## Computed mean nearest-neighbour distance, density of states near the Fermi level and surface energy for films that contain silicon

Using r2SCAN+rVV10 as implemented in the unnamed code, we computed the mean nearest-neighbour distance, density of states near the Fermi level and surface energy of 14 films that contain silicon. The table below summarizes these values.

```
crystal             crystal structure    film  mean nearest-neighbour distance (Å)  DOS within 0.2 eV of the Fermi level (states/eV per atom)  surface energy (J/m²)
Hf2TaSi2(100)                  P4/mbm  10.2 Å                                2.574                                                       0.66                    3.1
Ni3Si(311)                 Cu3Au type   7.3 Å                                2.321                                                       0.89                    2.9
Co3Si(0001)                  P6_3/mmc   7.8 Å                                2.377                                                       1.22                    2.8
ZrNi2Si2(100)                  I4/mmm   7.5 Å                                2.336                                                       0.80                    2.7
NiSi(100)                        Pnma  10.2 Å                                2.258                                                       0.37                    2.6
NiPtSi2(010)                   Pmc2_1  11.6 Å                                2.310                                                       0.47                    2.5
WSiC2(11-20)                     P3m1   6.2 Å                                1.876                                                       0.25                    2.4
Ti2CoNi2Si4(11-20)               P3m1   5.8 Å                                2.288                                                       0.55                    2.4
NiPdSi2(100)                   Pmn2_1  10.1 Å                                2.294                                                       0.36                    1.9
NiPtSiGe(010)                  P2_1/m   7.1 Å                                2.306                                                       0.51                    1.8
NiPdSiGe(010)                  P2_1/m   6.9 Å                                2.292                                                       0.44                    1.8
NiRuSi4(101)                   P4/mmm   9.5 Å                                2.324                                                       0.47                    1.5
TiSi(010)                        Cmmm   4.2 Å                                2.611                                                       0.41                    1.3
Si2Pb3C(100)                    I-4m2   4.1 Å                                2.422                                                       0.17                    0.7
```

The highest density of states near the Fermi level in the table belongs to Co3Si(0001) (1.22 states/eV per atom), and the lowest belongs to Si2Pb3C(100) (0.17 states/eV per atom). Crystals with a higher surface energy tend to have a higher density of states near the Fermi level as well.

The trend does not hold for NiSi(100) and NiPtSiGe(010). Although the surface energy of NiSi(100), 2.6 J/m², is higher than that of NiPtSiGe(010), 1.8 J/m², its density of states near the Fermi level is lower, at 0.37 states/eV per atom against 0.51 states/eV per atom. Another case that runs against the trend involves WSiC2(11-20) and NiRuSi4(101). Although the surface energy of WSiC2(11-20) is higher (2.4 J/m² versus 1.5 J/m²), its density of states near the Fermi level (0.25 states/eV per atom) is lower than that of NiRuSi4(101) (0.47 states/eV per atom).